**Maximum zone-centre phonon frequency without LO shift, minimum optical phonon frequency and cohesive energy calculated for crystals that contain oxygen**

We calculated the maximum zone-centre phonon frequency without LO shift, minimum optical phonon frequency and cohesive energy of 10 crystals that contain oxygen with r2SCAN, using VASP 6.6.1, and collect the results in the table below.

| crystal | structure | max. phonon at Γ, no LO shift (cm⁻¹) | min. optical phonon at Γ (cm⁻¹) | cohesive energy (eV/atom) |
|---|---|---|---|---|
| SiO2 | rutile | 958.0 | 232.0 | 6.3 |
| BaO2 | I4/mmm | 910.9 | 169.1 | 4.6 |
| Al2O3 | Cmc2_1 | 1063.7 | 166.0 | 6.3 |
| K2O | antifluorite | 219.2 | 160.4 | 2.7 |
| AlCuO2 | R-3m | 777.5 | 160.1 | 5.6 |
| Sr2SiO4 | I4/mmm | 621.5 | 149.7 | 5.8 |
| Rb2O | antifluorite | 178.8 | 108.0 | 2.5 |
| Cd2SiO4 | I4/mmm | 799.4 | 104.2 | 4.4 |
| GaAgO2 | R-3m | 668.2 | 85.5 | 4.2 |
| BaO | P6_3/mmc | 253.1 | 76.4 | 5.1 |

For the majority of entries, a crystal whose maximum zone-centre phonon frequency without LO shift is higher than that of another also has a higher cohesive energy. Comparing BaO2 and Sr2SiO4 shows a deviation from this behaviour, since BaO2 combines a higher maximum zone-centre phonon frequency without LO shift (910.9 cm⁻¹ against 621.5 cm⁻¹) with a cohesive energy that is lower (4.6 eV/atom against 5.8 eV/atom). Cd2SiO4 and BaO provide another counterexample, since Cd2SiO4 combines the higher maximum zone-centre phonon frequency without LO shift of the two (799.4 cm⁻¹ vs. 253.1 cm⁻¹) with a cohesive energy that is lower than that of BaO (4.4 eV/atom vs. 5.1 eV/atom).